Crystals that contain bismuth and their calculated densities of states near the Fermi level

For 18 crystals that contain bismuth, we calculated the densities of states near the Fermi level with r2SCAN, using VASP 6.6.1, and collect the results in the following table. Before these calculations, the structures were relaxed with a different method, PBE. Unlike the other columns, the mean atomic mass does not come from the calculations but simply from the formula.

```
crystal        structure  mean atomic mass (u)  DOS within 0.2 eV of the Fermi level (states/eV per atom)
Ti3Bi           P6_3/mmc                 88.15                                                      1.481
GaBiTeO2            I4mm                 87.66                                                      0.192
Cd2BiCl            P-6m2                117.31                                                      0.231
TiAlBi2O6         P4/mmm                 58.88                                                      0.296
BaAu4Bi2            R-3m                191.88                                                      0.302
GaPb6Bi             R-3m                190.24                                                      0.596
TaPb2BiO6         P4/mmm                 90.03                                                      0.148
Sn5Bi               R-3m                133.75                                                      0.417
CoNiSi2Bi2           R3m                 98.63                                                      0.489
LuPtBi      half-Heusler                193.01                                                      0.062
KYPt2Bi2            Pmm2                156.02                                                      0.268
AlRuBi2O6           I4/m                 64.20                                                      0.458
MgNiBi      half-Heusler                 97.33                                                      0.493
Sc2AlBi3           P-6m2                123.97                                                      0.311
InCu3AgBi          P-6m2                103.72                                                      0.313
Ba2TaBiO6         P4/mmm                 76.06                                                      0.083
PtBi2               P31m                204.35                                                      0.384
Sc2GaBi3           P-6m2                131.10                                                      0.618
```

For these crystals, the mean atomic mass and the density of states near the Fermi level appear to vary independently of each other.